This page collects the refractive index, birefringence and static permittivity of 9 crystals that contain nitrogen, as calculated with LDA in Quantum ESPRESSO.

```
crystal	long-wavelength refractive index	birefringence, extraordinary less ordinary index	static relative permittivity
GaN (rock salt)	2.81	0.0000	50
Si2GeN4 (R3m)	2.38	0.0346	13
Li3N (P6_3/mmc)	2.30	0.1790	12
GaN (wurtzite)	2.38	0.0356	10
AlBN2 (P-4m2)	2.19	0.0071	10
GaAlN2 (P-4m2)	2.25	-0.0047	9
MgGeN2 (I-42d)	2.24	0.0819	9
AlN (wurtzite)	2.10	0.0498	8
BN (wurtzite)	2.14	0.0373	7
```

The static permittivity ranges from 7 for BN up to 50 for GaN (rock salt). Broadly speaking, crystals whose static permittivity is higher mostly have a higher refractive index too. This does not hold for AlBN2 and GaAlN2. The static permittivity of AlBN2 is higher (10 against 9), but its refractive index of 2.19 is lower than the 2.25 of GaAlN2. In BN 7, AlN 8, GaN (wurtzite) 10, where only one element moves down its group of the periodic table, the static permittivity goes up each time.